Calculated density of states near the Fermi level and maximum atomic spin moment for point defects in crystals that contain iron

The values of density of states near the Fermi level and maximum atomic spin moment shown here for 17 point defects in crystals that contain iron come from r2SCAN calculations carried out in the unnamed plane-wave code. The crystal structures were relaxed beforehand with PBE.

\begin{tabular}{lrrrr}
\hline
crystal & crystal structure & defect & DOS within 0.4 eV of the Fermi level (states/eV per atom) & max. spin moment of an atom (μB) \\
\hline
FeNi4 & I4/m & Ag-doped, cell of 30 atoms & 0.9 & 3.154 \\
Mn3Fe3Si2 & R3m & Al-doped, cell of 32 atoms & 0.9 & 2.671 \\
FeNi2 & I4/mmm & Pt-doped, cell of 27 atoms & 0.8 & 3.054 \\
Fe2Ni2CuAu & Pm & 16.7\% Zn & 0.8 & 3.035 \\
MnFePd6 & Fm-3m & Fe vacancy, cell of 31 atoms & 0.7 & 4.181 \\
Fe & bcc & Pt-doped, cell of 32 atoms & 0.6 & 2.826 \\
MnFe2Co & P2/m & 6.25\% Ni & 0.6 & 3.282 \\
FeB & Pnma & 25\% Co & 0.6 & 1.931 \\
Fe3CoNi8 & Cmmm & Ni vacancy (site 2 of 3), cell of 23 atoms & 0.6 & 3.208 \\
Fe3Ge & Cu3Au type & Fe vacancy, cell of 31 atoms & 0.5 & 2.734 \\
HfFe2 & cubic Laves & O interstitial, cell of 25 atoms & 0.5 & 2.485 \\
Ti2FeCo & P4/mmm & 25\% Mn & 0.5 & 1.258 \\
FeSb3 & Im-3 & Bi-doped, cell of 32 atoms & 0.5 & 1.337 \\
Fe2WB3 & Amm2 & B vacancy (site 2 of 4), cell of 35 atoms & 0.4 & 2.190 \\
FeRuBi2O6 & R3 & Li interstitial, cell of 31 atoms & 0.3 & 3.654 \\
FeCu2GeS4 & I-42m & Cu vacancy, cell of 31 atoms & 0.2 & 3.262 \\
MnIn2FeO6 & P-6m2 & 12.5\% Sn & 0.1 & 3.750 \\
\hline
\end{tabular}

There is no clear trend linking the maximum atomic spin moment to the density of states near the Fermi level in this set.